The table below lists the band gap and lattice parameter b of 7 crystals of space group Pna2_1, all calculated with LDA in VASP 6.6.1.

| crystal | band gap (eV) | b (Å) |
|---|---|---|
| MgSiP2 | 1.692 | 7.988 |
| MgSiN2 | 4.311 | 6.421 |
| MgSiAs2 | 1.328 | 8.256 |
| ZnSnN2 | 0.260 | 6.654 |
| ZnSiN2 | 3.681 | 6.186 |
| ZnGeN2 | 2.044 | 6.351 |
| MgGeN2 | 2.970 | 6.565 |

Looking at band gap alone, MgSiN2 leads with 4.311 eV, and ZnSnN2 trails with 0.260 eV. By and large, the larger the lattice parameter b, the smaller the band gap. The tendency has exceptions, among them MgSiP2 and ZnSnN2. Although the lattice parameter b of MgSiP2 is larger, at 7.988 Å against 6.654 Å, its band gap is larger: 1.692 eV against 0.260 eV.